Listed here are 10 films with (010) faces that contain oxygen together with their surface energy and mean nearest-neighbour distance, each obtained from a SevenNet-0+D3(BJ) calculation in SevenNet.

| crystal | crystal structure | film | surface energy (J/m²) | mean nearest-neighbour distance (Å) |
|---|---|---|---|---|
| Sr3Ca2O5(010) | C2/m | 5.2 Å | 1.6 | 2.36 |
| Ti2SO(010) | Imm2 | 6.1 Å | 1.7 | 2.08 |
| ZrHfO4(010) | P2_1/m | 5.4 Å | 1.8 | 2.07 |
| NbNO(010) | P2_1/c | 10.0 Å | 2.6 | 1.98 |
| YTaO4(010) | P2/c | 5.4 Å | 0.9 | 1.96 |
| Ta2O5(010) | Cmmm | 6.5 Å | 0.8 | 1.94 |
| SnSiO4(010) | Cmmm | 6.4 Å | 1.3 | 1.86 |
| TiGeO4(010) | Cmmm | 6.4 Å | 0.9 | 1.85 |
| AlGaO3(010) | Cc | 11.2 Å | 1.2 | 1.74 |
| V2O5(010) | Pmmn | 5.8 Å | 0.7 | 1.72 |

Sorting the table by mean nearest-neighbour distance shows the surface energy changing in the same direction in most cases, if not in all. Compare Sr3Ca2O5(010) with NbNO(010). The former has the larger mean nearest-neighbour distance, 2.36 Å against 1.98 Å, but its surface energy is lower, 1.6 J/m² against 2.6 J/m². Although NbNO(010) and YTaO4(010) are almost equal in mean nearest-neighbour distance (1.98 Å and 1.96 Å), they differ markedly in surface energy (2.6 J/m² and 0.9 J/m²).